# The refractive index and band gap of crystals of three elements

Calculations with PBEsol, performed in Quantum ESPRESSO 7.5, provide the refractive index and band gap of 7 crystals of three elements, which are shown in the table.

| crystal | structure | long-wavelength refractive index | band gap (eV) |
|---|---|---|---|
| CaTiO3 | cubic perovskite | 2.5 | 1.9 |
| AlBN2 | C2 | 2.2 | 2.6 |
| LiBiF6 | R-3 | 1.6 | 2.8 |
| CsCdF3 | cubic perovskite | 1.6 | 3.2 |
| LiAlO2 | P4_12_12 | 1.7 | 4.6 |
| Li2CO3 | C2/c | 1.6 | 5.1 |
| HfSi2O6 | C2 | 1.6 | 5.1 |

A higher refractive index usually goes together with a smaller band gap in this table. The comparison of LiAlO2 with LiBiF6 runs against this pattern. Although LiAlO2 has a higher refractive index (1.7 versus 1.6), its band gap of 4.6 eV is larger than that of LiBiF6 (2.8 eV). The mean band gap is 4.2 eV among the 4 crystals that contain oxygen and 2.9 eV among those that do not.